Below you'll find 6 crystals of space group P-4m2 with their effective electron masses. These are calculated values. The method was LDA, run in Elk. Before these calculations, the structures were relaxed with PBEsol. Mean atomic mass needs no calculation here. The formula alone gives it.

```
crystal	electron mass (mₑ)	mean atomic mass (u)
Al2SbAs	0.12	62.7
NaHfCuN2	0.29	58.6
ScAlAs2	0.46	55.4
ZnBeS2	0.41	34.6
TiSiC2	0.50	25.0
AlBN2	0.43	16.5
```

For effective electron mass, TiSiC2 is at the top with 0.50 mₑ. Al2SbAs is at the bottom with 0.12 mₑ. Effective electron mass and mean atomic mass mostly move in opposite directions. Where the effective electron mass is larger, the mean atomic mass is usually lower. ScAlAs2 is one case that doesn't fit. Its effective electron mass of 0.46 mₑ is larger than the 0.41 mₑ of ZnBeS2. Its mean atomic mass of 55.4 u is higher than the 34.6 u of ZnBeS2.